The table lists minimum direct gaps for 10 crystals of space group Pm that contain nitrogen, calculated with PBEsol in VASP. Relaxation was done separately, with PBE, ahead of these calculations. Only the mean atomic mass is not computed here. It is derived from the formula.

| crystal | minimum direct gap (eV) | mean atomic mass (u) |
|---|---|---|
| Si5GeN8 | 3.97 | 23.2 |
| SiGe5N8 | 2.20 | 35.9 |
| ScAl2InN4 | 2.08 | 33.7 |
| Al2InBN4 | 1.96 | 29.5 |
| YAl2InN4 | 1.59 | 39.2 |
| Al2GaInN4 | 1.54 | 36.8 |
| HfGe5N8 | 1.51 | 46.7 |
| Ge5SnN8 | 1.28 | 42.4 |
| Ge3Sn3N8 | 0.49 | 49.0 |
| GaIn2BN4 | 0.43 | 45.8 |

Crystals with a larger minimum direct gap mostly have a lower mean atomic mass. Not every pair follows this. For SiGe5N8 the minimum direct gap is 2.20 eV, for Al2InBN4 it is 1.96 eV, yet the mean atomic mass of SiGe5N8, at 35.9 u, is higher than the 29.5 u of Al2InBN4. The minimum direct gap is largest for Si5GeN8 and smallest for GaIn2BN4, at 3.97 eV and 0.43 eV.